The table that follows gathers 12 crystals of space group P3m1 that contain nitrogen together with their density and mean nearest-neighbour distance. The values are not measured but calculated, with optB88-vdW as implemented in SIESTA. Note that only the mean atomic mass is not calculated here: it is determined by the formula.

| crystal | density (g/cm³) | mean nearest-neighbour distance (Å) | mean atomic mass (u) |
|---|---|---|---|
| In3As2N | 5.6 | 2.45 | 84.72 |
| In4SbN3 | 6.2 | 2.29 | 77.88 |
| GaIn3N4 | 6.4 | 2.11 | 58.78 |
| Ga3InAsN3 | 5.8 | 2.08 | 55.12 |
| AlGaIn4N6 | 6.0 | 2.06 | 53.34 |
| Sc5InSbN5 | 4.4 | 2.17 | 44.28 |
| InBPN | 4.9 | 1.84 | 42.65 |
| AlGaInN3 | 5.4 | 1.97 | 42.26 |
| Al3InAsN3 | 4.4 | 2.02 | 39.09 |
| Ga3InB2N6 | 5.6 | 1.79 | 35.80 |
| GaBPN | 4.3 | 1.80 | 31.38 |
| Ti2SiCN2 | 4.8 | 2.05 | 27.31 |

Of the crystals in the table, In3As2N has the largest mean nearest-neighbour distance, 2.45 Å, and Ga3InB2N6 the smallest, 1.79 Å. I find that mean atomic mass and mean nearest-neighbour distance tend to rise together: where the mean atomic mass is higher, the mean nearest-neighbour distance is usually larger as well. I note an exception in InBPN and Ti2SiCN2. Although InBPN has a higher mean atomic mass (42.65 u) than Ti2SiCN2 (27.31 u), its mean nearest-neighbour distance of 1.84 Å is smaller than the 2.05 Å found for Ti2SiCN2. Ga3InAsN3 and Sc5InSbN5 also run against the tendency: the mean atomic mass is 55.12 u for Ga3InAsN3 and 44.28 u for Sc5InSbN5, yet the mean nearest-neighbour distance is 2.08 Å for Ga3InAsN3 and 2.17 Å for Sc5InSbN5, so the mean nearest-neighbour distance of Ga3InAsN3 is smaller.

Whether all of these crystals can be synthesised is not something these calculations reveal, and some of them exist only on paper.